### Calculated band gap and mean nearest-neighbour distance for sheets that contain hafnium

Here are 8 sheets that contain hafnium. For each I give the band gap and mean nearest-neighbour distance as I calculated them at the PW91 level with GPAW.

\begin{tabular}{lrr}
\hline
crystal & band gap (eV) & mean nearest-neighbour distance (Å) \\
\hline
ZrHf2S6 & 1.26 & 2.56 \\
ZrHf2Se6 & 0.58 & 2.69 \\
ZrHf2Se3S3 & 0.88 & 2.60 \\
HfSnSe3S & 0.00 & 2.63 \\
HfTeSe & 0.30 & 2.77 \\
HfTe2 & 0.00 & 2.90 \\
HfS2 & 1.31 & 2.56 \\
HfBiCl & 0.00 & 2.79 \\
\hline
\end{tabular}

Split by whether they contain sulfur, the crystals give mean band gaps of 0.86 eV (those 4) and 0.22 eV (the rest). As far as I can see, mean nearest-neighbour distance tends to drop as band gap rises in this set. One case that goes against this is HfTeSe and HfSnSe3S: HfTeSe has the larger band gap of the two (0.30 eV against 0.00 eV), yet its mean nearest-neighbour distance of 2.77 Å is larger than the 2.63 Å of HfSnSe3S.